The table lists the formation energy and mean nearest-neighbour distance of 20 crystals of space group Immm. All values were calculated with PET-OMat-S in UPET.

\begin{tabular}{lrr}
\hline
crystal & formation energy (eV/atom) & mean nearest-neighbour distance (Å) \\
\hline
Hf2VC3 & -0.73 & 2.217 \\
Ga8Pb3 & 0.03 & 2.749 \\
Al2Se3 & -0.70 & 2.532 \\
PtRu2 & 0.02 & 2.661 \\
CrGe2S3 & -0.25 & 2.577 \\
LiC & -0.06 & 1.729 \\
Zr2TiC3 & -0.84 & 2.270 \\
Co3Ir2 & 0.05 & 2.470 \\
Li3NiC4 & 0.13 & 1.739 \\
Co2Pd & 0.06 & 2.504 \\
FeCo4 & 0.02 & 2.477 \\
Zr2HfNb2N5 & -1.47 & 2.240 \\
HfTaB4 & -0.85 & 2.022 \\
CdAg2 & -0.06 & 2.972 \\
Lu2Se3 & -1.83 & 2.800 \\
Nb3Al & -0.12 & 2.819 \\
ZnCd2TeSe2 & -0.36 & 2.822 \\
CrGa4 & 0.14 & 2.494 \\
Co3Ni2Si10 & -0.43 & 2.305 \\
Hf2Ta3C5 & -0.82 & 2.252 \\
\hline
\end{tabular}

We see no clear link between the formation energy and the mean nearest-neighbour distance here. In the table, the formation energy ranges from -1.83 eV/atom for Lu2Se3 to 0.14 eV/atom for CrGa4. So CrGa4 has the highest formation energy and Lu2Se3 the lowest formation energy.